## Maximum atomic spin moment and volume per atom of crystals that contain gadolinium

Values for maximum atomic spin moment and volume per atom of 16 crystals that contain gadolinium come from PBEsol calculations run in VASP 6.6.1.

```
crystal              max. spin moment of an atom (μB)  volume per atom (Å³)
GdFe5 (P6/mmm)                                  6.688                13.537
GdRu3 (Cu3Au type)                              6.709                15.900
GdNi5 (P6/mmm)                                  6.754                13.111
Gd2AsO2 (I4/mmm)                                6.772                18.220
GdPtSn2 (P4/mmm)                                6.773                21.462
Gd2O3 (C2/m)                                    6.782                14.155
GdGa8Ru4 (I4/mmm)                               6.783                15.526
GdYN2 (P4/mmm)                                  6.786                14.614
GdCr2Ge2 (I4/mmm)                               6.793                16.370
GdIr3 (R-3m)                                    6.795                17.403
GdRu2Ge2 (I4/mmm)                               6.802                17.473
GdPd3 (Cu3Au type)                              6.805                16.911
GdMg2 (cubic Laves)                             6.847                25.602
GdZn2 (cubic Laves)                             6.875                18.535
GdScIn (P6_3/mmc)                               6.921                25.211
GdY (WC type)                                   6.976                31.091
```

Where the maximum atomic spin moment is larger, the volume per atom is mostly larger as well. An exception: GdPd3 has a larger maximum atomic spin moment than GdPtSn2 (6.805 μB, 6.773 μB), and still its volume per atom is smaller (16.911 Å³, 21.462 Å³). GdY tops the table in volume per atom with 31.091 Å³, while GdNi5 sits at the bottom with 13.111 Å³. Similar maximum atomic spin moment does not mean similar volume per atom: GdPtSn2 and Gd2O3 have 6.773 μB and 6.782 μB, but 21.462 Å³ and 14.155 Å³.